Below are elastic constant C12, elastic constant C11 and minimum optical phonon frequency for 6 crystals of space group I4/mmm. Every value is a calculated result. The calculations used AM05 and were run in SIESTA.

```
crystal	C12 (GPa)	C11 (GPa)	min. optical phonon at Γ (cm⁻¹)
Sc2SeO2	59.1	236.96	27.95
SrCu2S2	30.5	149.72	90.45
Cu2PbS2	50.5	130.52	28.00
Sn5Te4S	55.3	82.92	-88.98
Li2GeN2	17.7	58.10	164.49
Li2SiN2	22.9	52.50	219.61
```

For Li2SiN2, the minimum optical phonon frequency is 219.61 cm⁻¹. No other crystal in the table reaches this value. At the other end, Sn5Te4S has the lowest minimum optical phonon frequency, -88.98 cm⁻¹. Crystals with a higher minimum optical phonon frequency mostly have a lower elastic constant C12. The tendency does not hold for every pair. For Sc2SeO2, the minimum optical phonon frequency is higher than for Sn5Te4S (27.95 cm⁻¹ and -88.98 cm⁻¹), but the elastic constant C12 is higher (59.1 GPa and 55.3 GPa). Consider the 3 crystals that contain sulfur. Their minimum optical phonon frequency averages 9.82 cm⁻¹. The remaining crystals average 137.35 cm⁻¹.

An imaginary phonon frequency is reported here with a negative sign. Such a frequency marks the structure as unstable in this form.